Computed maximum atomic spin moment and gap between filled and empty levels of selected point defects in crystals that contain oxygen

We computed the maximum atomic spin moment and gap between filled and empty levels of 8 point defects in crystals that contain oxygen with PBE in Quantum ESPRESSO. The values are listed below. Before these calculations, the structures were relaxed with a different method, PBEsol.

| crystal | crystal structure | defect | max. spin moment of an atom (μB) | gap between filled and empty levels (eV) |
|---|---|---|---|---|
| LiIO3 | P6_3 | 16.7% N | 0.58 | 0.420 |
| La2O3 | P-3m1 | La vacancy, cell of 29 atoms | 0.29 | 0.000 |
| Y2Mn2O7 | Fd-3m | Y vacancy, cell of 43 atoms | 2.37 | 0.000 |
| MgZn2O3 | P31m | Ag-doped, cell of 36 atoms | 0.27 | 0.000 |
| MgO | rock salt | P-doped, cell of 32 atoms | 0.32 | 0.000 |
| WMoO6 | P4/n | 8.33% N | 0.32 | 0.000 |
| LiAlO2 | P4_12_12 | Al vacancy, cell of 31 atoms | 0.52 | 0.438 |
| NaLiTa2O6 | R3 | Ta vacancy (site 1 of 2), cell of 39 atoms | 0.26 | 0.908 |

Knowing the maximum atomic spin moment of a crystal in this set tells one little about its gap between filled and empty levels. The maximum atomic spin moment is largest for the Y vacancy in Y2Mn2O7 (2.37 μB) and smallest for the Ta vacancy in NaLiTa2O6 (0.26 μB).